# A table of density of states near the Fermi level, distance to the site's neighbours, change in volume per atom and maximum atomic spin moment for carbon-doped crystals

Each row is one of 6 carbon-doped crystals, and the columns give its density of states near the Fermi level, distance to the site's neighbours, change in volume per atom and maximum atomic spin moment as calculated with r2SCAN using the unnamed code.

| crystal | crystal structure | defect | DOS within 0.4 eV of the Fermi level (states/eV per atom) | mean distance to neighbours (Å) | change in volume (%) | max. spin moment of an atom (μB) |
|---|---|---|---|---|---|---|
| Mn3N2 | I4/mmm | C-doped, cell of 40 atoms | 0.31 | 2.0558 | -0.3 | 3.53 |
| VO2 | P4_2/mnm | C-doped, cell of 24 atoms | 0.33 | 1.9308 | 2.5 | 1.08 |
| Fe2B | I4/mcm | C-doped, cell of 24 atoms | 0.46 | 2.1709 | -0.4 | 2.52 |
| Co3CuN | Pm-3m | C-doped, cell of 40 atoms | 0.52 | 1.8609 | 0.2 | 1.66 |
| Fe5SiB2 | I4/mcm | C-doped, cell of 32 atoms | 0.53 | 2.1225 | -0.1 | 2.64 |
| Ni | fcc | C-doped, cell of 27 atoms | 1.13 | 2.5264 | 0.9 | 0.81 |

C-doped Mn3N2 has the largest maximum atomic spin moment, 3.53 μB, and C-doped Ni the smallest, 0.81 μB. Crystals with a larger maximum atomic spin moment mostly have a smaller change in volume per atom. C-doped Fe2B and C-doped Mn3N2 break the rule: C-doped Mn3N2 has a larger maximum atomic spin moment (3.53 μB against 2.52 μB) and still a larger change in volume per atom (-0.3 % against -0.4 %).